The longitudinal speed of sound and Fermi velocity of crystals that contain zirconium

The table below lists the longitudinal speed of sound and Fermi velocity of 11 crystals that contain zirconium, all calculated with PBEsol in Quantum ESPRESSO.

```
crystal             longitudinal speed of sound (km/s)  mean Fermi velocity (×10⁵ m/s)
ZrZn3 (Cu3Au type)                               4.936                            4.35
ZrNbCN (P4/mmm)                                  8.396                            7.90
ZrPt3 (Cu3Au type)                               4.840                            3.80
ZrAl (P4/mmm)                                    6.019                            4.91
ZrMoCN (P4/mmm)                                  8.165                            5.95
Zr2PC (P4/mmm)                                   7.471                            7.07
ZrIr3 (Cu3Au type)                               5.340                            5.21
ZrCo3 (Cu3Au type)                               5.822                            2.50
ZrNi (Cmcm)                                      5.096                            3.13
ZrCd3 (Cu3Au type)                               4.008                            4.01
ZrH2 (I4/mmm)                                    5.632                            4.55
```

The data suggest that the longitudinal speed of sound tends to increase with the Fermi velocity, even if not every crystal follows this. ZrZn3 and ZrCo3 are a case where the tendency fails, since ZrZn3 has the higher Fermi velocity (4.35 ×10⁵ m/s compared with 2.50 ×10⁵ m/s) but a longitudinal speed of sound that is lower (4.936 km/s compared with 5.822 km/s). The mean Fermi velocity is 6.97 ×10⁵ m/s for the 3 crystals that contain carbon and 4.06 ×10⁵ m/s for all the others.